Calculated volume per atom, minimum optical phonon frequency, maximum zone-centre phonon frequency without LO shift and density of crystals that contain magnesium

This table records the volume per atom, minimum optical phonon frequency, maximum zone-centre phonon frequency without LO shift and density calculated for 12 crystals that contain magnesium. UPET 0.3.1 was used with PET-OMAD-S throughout.

```
crystal                volume per atom (Å³)  min. optical phonon at Γ (cm⁻¹)  max. phonon at Γ, no LO shift (cm⁻¹)  density (g/cm³)
MgPb4Te2Se3 (R3m)                    28.662                               32                                   217            7.794
MgPdSb (half-Heusler)                20.507                              151                                   224            6.815
MgHg2S3 (I-4m2)                      24.299                               25                                   344            5.942
Mg2CdWTe6 (Fm-3m)                    32.395                             −119                                   206            5.692
MgSnPbS3 (I4mm)                      22.814                              −43                                   324            5.415
MgZn2CdTe4 (Pm)                      30.826                               28                                   261            5.238
Mg4HfSi2SnN8 (P1)                    12.125                              141                                   856            4.816
KMgBi (P4/nmm)                       32.907                               51                                   240            4.582
Mg2Zn3SeS4 (R3m)                     21.171                               43                                   384            3.545
MgN2 (I4/mmm)                         9.616                              233                                  1488            3.012
MgTiS3 (R-3)                         18.692                               99                                   351            2.991
MgS (P6_3mc)                         22.544                               58                                   386            2.076
```

Crystals with a higher minimum optical phonon frequency mostly had a smaller volume per atom. One counterexample was KMgBi, whose minimum optical phonon frequency of 51 cm⁻¹ was higher than that of MgSnPbS3, at −43 cm⁻¹. Its volume per atom, 32.907 Å³, was nevertheless larger than the 22.814 Å³ found for MgSnPbS3. Averaged over the 3 crystals that contain tellurium, the minimum optical phonon frequency was −20 cm⁻¹. For the rest it was 84 cm⁻¹.

Negative entries in the phonon table denoted imaginary frequencies. Their presence indicated that the structure was not stable in the form computed.